VASP 6.6.1 was used with PBE to calculate the volume per atom and Fermi velocity of the 17 crystals of space group R3m tabulated below.

| crystal | volume per atom (Å³) | mean Fermi velocity (×10⁵ m/s) |
|---|---|---|
| InCuO2 | 14.308 | 1.853 |
| La2CoNi | 25.948 | 2.082 |
| RuWN | 11.836 | 3.213 |
| CuBiTe2 | 33.697 | 3.330 |
| Al2CoAg | 14.995 | 3.490 |
| TiNbSiC | 13.672 | 4.063 |
| RuSnAs2 | 24.793 | 4.488 |
| NbWC | 13.392 | 4.843 |
| AuBiSeS | 23.389 | 4.981 |
| MgIrP2 | 20.997 | 5.030 |
| CaTiPN | 15.074 | 5.033 |
| TaSiGeC | 16.977 | 5.505 |
| NbInGeC | 19.621 | 5.531 |
| NbTlGeC | 21.705 | 5.739 |
| NbGaGeC | 17.396 | 6.052 |
| TiNbCN | 10.492 | 6.149 |
| Li2Ag | 17.546 | 8.758 |

Sorting by Fermi velocity does not bring the values of volume per atom into any recognisable order. Across the set, Fermi velocity ranges from 1.853 ×10⁵ m/s for InCuO2 to 8.758 ×10⁵ m/s for Li2Ag.